Here are 6 point defects in crystals that contain germanium with their distance to the site's neighbours and maximum atomic spin moment. Every value comes from a PBE calculation run in GPAW 26.7.0.

| crystal | crystal structure | defect | mean distance to neighbours (Å) | max. spin moment of an atom (μB) |
|---|---|---|---|---|
| CrGeTe3 | – | 25% V, sheet | 2.7991 | 2.861 |
| NiPdGe | P4/nmm | 12.5% Fe | 2.8366 | 1.929 |
| Ge2AsP | – | 11.1% Si, sheet | 2.3994 | 0.192 |
| LaCrGe3 | P6_3/mmc | 25% Mn | 2.4846 | 1.423 |
| MnNiGe | P6_3/mmc | 16.7% Au | 2.7211 | 2.917 |
| Ge3N4 | I-43d | C-doped, cell of 28 atoms | 1.9254 | 0.237 |

Here distance to the site's neighbours and maximum atomic spin moment go hand in hand. Where the distance to the site's neighbours is larger, the maximum atomic spin moment is usually larger too. The trend does not hold for NiPdGe with 12.5% Fe and MnNiGe with 16.7% Au. With 2.8366 Å against 2.7211 Å, NiPdGe with 12.5% Fe is the one whose distance to the site's neighbours is larger, but its maximum atomic spin moment is smaller (1.929 μB against 2.917 μB).